Computed bulk modulus, Poisson's ratio and density of selected crystals of four elements

Using SevenNet-l3i5 as implemented in SevenNet, the bulk modulus, Poisson's ratio and density of 14 crystals of four elements were calculated. The results are shown below.

```
crystal              bulk modulus (GPa)  Poisson's ratio  density (g/cm³)
Na2MnZnO4 (P-6m2)                    60            0.334             3.59
ScAlGaN3 (Cm)                       162            0.315             4.13
Y2Sc3AlN6 (P3m1)                    181            0.257             4.85
BaSrIN (R3m)                         36            0.297             5.01
Sr2TiGeO6 (Fm-3m)                   168            0.250             5.51
MgCd2Hg3S6 (P3m1)                    50            0.365             5.52
NbWSi3C5 (P3m1)                     183            0.360             6.01
AlTlSeS (R3m)                        46            0.304             6.22
Ag3Bi2SbSe6 (P-3m1)                  56            0.375             7.41
HfRuSn2O6 (C2/m)                    158            0.359             7.79
MnFeNiPd (Pmmm)                     118            0.327             9.03
HfTiPb2O6 (Fm-3m)                   168            0.344             9.14
NiPdPt2Si4 (Pm)                     159            0.389             9.55
GaAuPdSn (P3m1)                      84            0.453            10.03
```

In this table, the bulk modulus and the Poisson's ratio show no clear relation to each other.